### Calculated elastic constant C13 and band gap of crystals that contain yttrium

The table lists the elastic constant C13 and band gap of 12 crystals that contain yttrium, which we calculate with PBE in the unnamed code.

```
crystal	C13 (GPa)	band gap (eV)
Y2Al8Co (P4/mmm)	37	0.00
YSc4N5 (R-3m)	86	0.00
YScGe (I4/mmm)	35	0.00
Y2InPb5 (I4/mmm)	44	0.00
YNbBe2Si2 (P-3m1)	67	0.00
YCd4PO4 (P4/mmm)	47	0.00
YScAlN3 (P3m1)	87	0.38
Y2AlGaN4 (P3m1)	100	1.17
YScInN3 (P3m1)	85	1.20
YScAlBiO6 (R3)	91	2.65
YGaO3 (R32)	108	3.02
La2YAl3O9 (P4/mmm)	122	3.23
```

In most cases, the crystal with the larger band gap also has the higher elastic constant C13. YScInN3 departs from this trend: its band gap is larger than that of YScAlN3 (1.20 eV against 0.38 eV), yet its elastic constant C13 is lower (85 GPa against 87 GPa).